The table lists the ionisation energy and band gap of 13 films that contain gallium, calculated with MS2 in GPAW 26.7.0. Structural relaxation was done beforehand with PBEsol, a different method from that of the calculations themselves.

\begin{tabular}{lrrrr}
\hline
crystal & crystal structure & film & ionisation energy (eV) & band gap (eV) \\
\hline
GaCuSe2(110) & I-42d & 4.0 Å & 5.62 & 2.1 \\
GaAlAs2(010) & Pmc2\_1 & 20.8 Å & 5.27 & 1.5 \\
GaIn3As2P2(010) & Cm & 6.2 Å & 5.24 & 0.5 \\
GaP(110) & zinc blende & 15.4 Å & 5.57 & 1.3 \\
GaN(110) & zinc blende & 11.1 Å & 5.90 & 1.7 \\
AlGaO3(10-11) & R-3 & 8.1 Å & 7.42 & 3.1 \\
GaAs(110) & – & 8 Å, As at the surface & 5.19 & 1.2 \\
Al2GaP3(11-20) & P3m1 & 7.7 Å & 5.95 & 1.6 \\
AlGaAsP(010) & Pmc2\_1 & 20.4 Å & 5.42 & 1.3 \\
Al4GaP5(100) & I-4 & 8.6 Å & 5.74 & 0.9 \\
Ga5In2N7(110) & – & 11 Å, In at the surface & 4.77 & 0.3 \\
Al2Ga2GeO8(001) & C2/m & 22.9 Å & 6.93 & 1.8 \\
Ga3AsP2(100) & I-4m2 & 3.9 Å & 5.47 & 2.0 \\
\hline
\end{tabular}

On the whole, the ionisation energy and the band gap rise together: where the ionisation energy is higher, the band gap is mostly larger too. The trend does not hold everywhere. Compared with GaAlAs2(010), Al4GaP5(100) has a higher ionisation energy (5.74 eV against 5.27 eV), but its band gap is smaller (0.9 eV against 1.5 eV). The band gap ranges from 0.3 eV for Ga5In2N7(110) to 3.1 eV for AlGaO3(10-11).